**Calculated cohesive energies of crystals that contain magnesium**

I calculated the cohesive energies of 10 crystals that contain magnesium with RPA@HF, using VASP 6.6.1, and collected the results in the table below. All structures come from an earlier relaxation with AFQMC, and I used them as they were. The mean atomic mass is not a result of the calculations. It follows directly from each formula.

```
crystal,structure,mean atomic mass (u),cohesive energy (eV/atom)
MgSe,rock salt,52,3.4
Mg2C,antifluorite,20,3.2
MgO,rock salt,20,4.9
MgSe,zinc blende,52,3.4
MgS,rock salt,28,3.8
MgO,zinc blende,20,4.8
MgO,CsCl type,20,4.1
MgS,zinc blende,28,3.8
MgBeC,half-Heusler,15,3.9
MgTe,rock salt,76,2.7
```

I find the highest cohesive energy for MgO (rock salt) (4.9 eV/atom) and the lowest cohesive energy for MgTe (2.7 eV/atom). The cohesive energy and the mean atomic mass tend to run against each other: where the cohesive energy is higher, the mean atomic mass is mostly lower. MgS (rock salt) has a higher cohesive energy than Mg2C (3.8 eV/atom against 3.2 eV/atom), yet its mean atomic mass is higher (28 u against 20 u). I see the same kind of exception for MgO (rock salt) and MgBeC. With 4.9 eV/atom, MgO (rock salt) has a higher cohesive energy than MgBeC with 3.9 eV/atom, but its mean atomic mass of 20 u is higher than the 15 u of MgBeC. I see a steady fall of the cohesive energy along MgO (rock salt) 4.9 eV/atom, MgS (rock salt) 3.8 eV/atom, MgSe (rock salt) 3.4 eV/atom, MgTe 2.7 eV/atom, where a single element moves down a group. I split the table into the 3 crystals that contain oxygen and the others. The mean cohesive energy is 4.6 eV/atom for the first group and 3.5 eV/atom for the second.